Crystals of space group Cmmm compared by degrees of spin polarisation near the Fermi level

Here we compare degrees of spin polarisation near the Fermi level for 14 crystals of space group Cmmm. The values come from calculations with PBE, run in FLEUR MaX-R8.1. All structures come from an earlier relaxation with PBEsol. One column is different. The mean atomic mass comes from the formula, not from the calculations.

| crystal | degree of spin polarisation (%) | mean atomic mass (u) |
|---|---|---|
| MnCo | 10 | 56.9 |
| TiVO4 | 99 | 27.1 |
| TiMnGa2 | 5 | 60.6 |
| Ni3Pd | 79 | 70.6 |
| Hf2TiVN4 | 6 | 64.0 |
| Mn3Co2Ni | 63 | 56.9 |
| Fe7Pt | 10 | 73.2 |
| Fe2CoPd | 65 | 69.3 |
| ZrMnGa2 | 3 | 71.4 |
| Fe5Ni | 15 | 56.3 |
| HfMnGa2 | 4 | 93.2 |
| AgRu | 5 | 104.5 |
| ZrFeH2 | 14 | 37.3 |
| FeNiF4 | 100 | 31.8 |

- Crystals with a higher mean atomic mass mostly have a lower degree of spin polarisation near the Fermi level. The trend is not strict.
- One exception is Ni3Pd compared with MnCo. The mean atomic mass of Ni3Pd is higher (70.6 u against 56.9 u). Its degree of spin polarisation near the Fermi level, 79 %, is still higher than the 10 % of MnCo.
- Fe7Pt and TiMnGa2 also break the pattern. Fe7Pt has the higher mean atomic mass, 73.2 u against 60.6 u. Yet its degree of spin polarisation near the Fermi level is higher: 10 % against 5 %.
- Of the crystals listed, 4 contain nickel. On average their degree of spin polarisation near the Fermi level is 64 %, against 22 % for the rest.
- Compare Mn3Co2Ni with Fe5Ni. Their mean atomic mass values, 56.9 u and 56.3 u, nearly match. Their degree of spin polarisation near the Fermi level values, 63 % and 15 %, clearly do not.
- At the top of the range is FeNiF4, with the highest degree of spin polarisation near the Fermi level: 100 %. At the bottom is ZrMnGa2, with 3 %.